The following table holds calculated effective electron mass and band gap for 11 crystals that contain scandium. VASP 6.6.1 was used with r2SCAN for all of them.

```
crystal                electron mass (mₑ)  band gap (eV)
ScIn3N4 (Pm)                          0.2            1.0
YScSi2O7 (C2/c)                       2.7            5.0
La2ScAlO6 (I4/m)                      0.7            4.0
LaSc5Al2O12 (Cm)                      2.9            4.4
ScAl2Ag3O6 (C2/m)                     0.5            2.0
Sc3Al2InN6 (Pmm2)                     0.4            1.4
Mg2ScTaO6 (P4/mmm)                    0.3            1.7
Sc2O3 (C2/m)                          2.6            4.3
ScNbO4 (I4_1/a)                       1.8            3.8
Sc4InN5 (R-3m)                        0.4            0.9
ScNiAs (half-Heusler)                 1.0            0.6
```

YScSi2O7 has the largest band gap, with 5.0 eV. ScNiAs has the smallest, with 0.6 eV. Crystals with a larger band gap mostly have a larger effective electron mass as well. The tendency does not hold for Mg2ScTaO6 and ScNiAs. The band gap of Mg2ScTaO6 is 1.7 eV, that of ScNiAs is 0.6 eV. The effective electron mass of Mg2ScTaO6 is 0.3 mₑ, that of ScNiAs is 1.0 mₑ, so it is smaller for Mg2ScTaO6. Split the table into two groups. The 7 crystals that contain oxygen have a mean band gap of 3.6 eV. The rest have a mean of 1.0 eV.